# Calculated elastic constant C12, elastic constant C11 and band gap of crystals that contain magnesium

Calculations with r2SCAN in VASP 6.6.1 gave the elastic constant C12, elastic constant C11 and band gap listed here for 6 crystals that contain magnesium.

| crystal | C12 (GPa) | C11 (GPa) | band gap (eV) |
|---|---|---|---|
| Mg3Bi (Cu3Au type) | 38.10 | 54.35 | 0.00 |
| MgSe (R3m) | 41.32 | 76.62 | 3.35 |
| Mg3GaAs (Pm-3m) | 17.67 | 94.23 | 0.00 |
| KMgScN2 (P-4m2) | 58.23 | 133.93 | 1.88 |
| MgO (zinc blende) | 115.63 | 158.35 | 4.35 |
| MgAl4PbO8 (F-43m) | 156.03 | 239.63 | 2.66 |

On the whole, the elastic constant C12 rose with the band gap, though not in every case. MgSe and KMgScN2 went against this. MgSe had the larger band gap, 3.35 eV against 1.88 eV, but its elastic constant C12, 41.32 GPa, was lower than the 58.23 GPa of KMgScN2.